This table holds formation energy, density and mean nearest-neighbour distance of 13 crystals that contain cadmium. Each value is an r2SCAN result from VASP.

| crystal | formation energy (eV/atom) | density (g/cm³) | mean nearest-neighbour distance (Å) |
|---|---|---|---|
| MgCdO2 (P4/nmm) | -2.05 | 6.10 | 2.1142 |
| Mg2ZnCdO4 (R-3m) | -2.18 | 5.83 | 2.1480 |
| BeCd2SeS2 (P3m1) | -0.76 | 4.60 | 2.3460 |
| Zn4CdSe3S2 (R3m) | -0.85 | 4.96 | 2.4009 |
| Zn2Cd2SeS3 (R3m) | -0.82 | 4.75 | 2.4295 |
| Cd3Se2S (Cmc2_1) | -0.76 | 5.26 | 2.6010 |
| Zn3Cd3As4 (P-42m) | -0.01 | 6.02 | 2.6065 |
| Cd2Hg2TeSeS2 (Amm2) | -0.44 | 6.43 | 2.6187 |
| CdSe (zinc blende) | -0.75 | 5.50 | 2.6581 |
| CdHg5Te6 (P31m) | -0.25 | 7.32 | 2.8457 |
| CdSe (NiAs type) | -0.61 | 6.81 | 2.8583 |
| LiCd3 (P6_3/mmc) | -0.20 | 7.29 | 2.9756 |
| CdAg2Pb (F-43m) | 0.14 | 10.25 | 3.0429 |

Of all entries, CdAg2Pb shows the highest formation energy (0.14 eV/atom) and Mg2ZnCdO4 the lowest (-2.18 eV/atom). Mostly, the formation energy is higher in crystals whose mean nearest-neighbour distance is larger. CdSe (NiAs type) and Zn3Cd3As4 go against this. CdSe (NiAs type) has the larger mean nearest-neighbour distance (2.8583 Å against 2.6065 Å), yet its formation energy is lower: -0.61 eV/atom against -0.01 eV/atom.